Using PBE+D3(BJ) in GPAW, we obtained the defect formation energy and gap between filled and empty levels of 10 point defects in crystals that contain selenium. The table shows them.

| crystal | crystal structure | defect | defect formation energy (eV) | gap between filled and empty levels (eV) |
|---|---|---|---|---|
| ZrHfSe3S | P3m1 | Hf interstitial, +0.75% biaxial strain in the (0001) plane, cell of 25 atoms | −1.7 | 0.0 |
| GaIn3Se4 | P3m1 | In-on-Ga antisite, cell of 32 atoms | 0.0 | 0.4 |
| ZrHf2Se3S3 | P3m1 | Cu interstitial, cell of 37 atoms | 0.4 | 0.0 |
| As2Se3 | C2/m | Se-on-As antisite (3-fold site), cell of 30 atoms | 0.8 | 0.0 |
| TiSnSeS3 | P3m1 | Se-on-Sn antisite, cell of 24 atoms | 2.0 | 0.0 |
| Ga4SeS3 | P3m1 | Ga vacancy (site 1 of 4), cell of 31 atoms | 2.7 | 0.0 |
| Mo4TeSeS6 | P3m1 | S vacancy (site 2 of 6), cell of 35 atoms | 3.4 | 0.0 |
| W2Mo2Se5S3 | Pm | S vacancy (site 1 of 3), cell of 23 atoms | 3.6 | 0.6 |
| Zr2Sn2Se5S3 | Cm | Sn vacancy (next to 1 S and 5 Se), cell of 23 atoms | 3.8 | 0.0 |
| MoSeS | P3m1 | Mo vacancy (site 1 of 4), cell of 35 atoms | 5.8 | 0.0 |

The gap between filled and empty levels does not follow the defect formation energy in any clear way here. For defect formation energy, the Mo vacancy in MoSeS stands at the top with 5.8 eV. The Hf interstitial in ZrHfSe3S stands at the bottom with −1.7 eV. The mean defect formation energy is 4.3 eV among the 3 crystals that contain molybdenum and 1.1 eV among the remaining ones. The energies are for neutral defects. Atoms are taken from or given to the pure elements.